### Calculated minimum direct gap and ionisation energy of single layers that contain bromine

We calculated the minimum direct gap and ionisation energy of 8 single layers that contain bromine with HSE06@PBE as implemented in GPAW, and the values are collected in the table. The geometries used here were taken from earlier relaxations with PBE+D3(BJ).

| crystal | minimum direct gap (eV) | ionisation energy (eV) |
|---|---|---|
| AuBr | 2.9 | 5.855 |
| NbInP2Br2 | 1.5 | 5.995 |
| ZrBrN | 3.1 | 7.053 |
| ZnGeBr6 | 2.5 | 7.753 |
| ZnSnBr6 | 3.1 | 7.952 |
| MgZnBr4 | 4.8 | 7.977 |
| InBrO | 3.5 | 7.980 |
| CaCdBr4 | 4.6 | 8.176 |

With 4.8 eV, MgZnBr4 showed the largest minimum direct gap of all entries. At the other end, the minimum direct gap of NbInP2Br2 was 1.5 eV. A tendency was seen for the ionisation energy to be higher in crystals with a larger minimum direct gap. For AuBr and NbInP2Br2, the relation was reversed: AuBr had the larger minimum direct gap (2.9 eV, compared with 1.5 eV), yet its ionisation energy (5.855 eV) was lower than that of NbInP2Br2 (5.995 eV).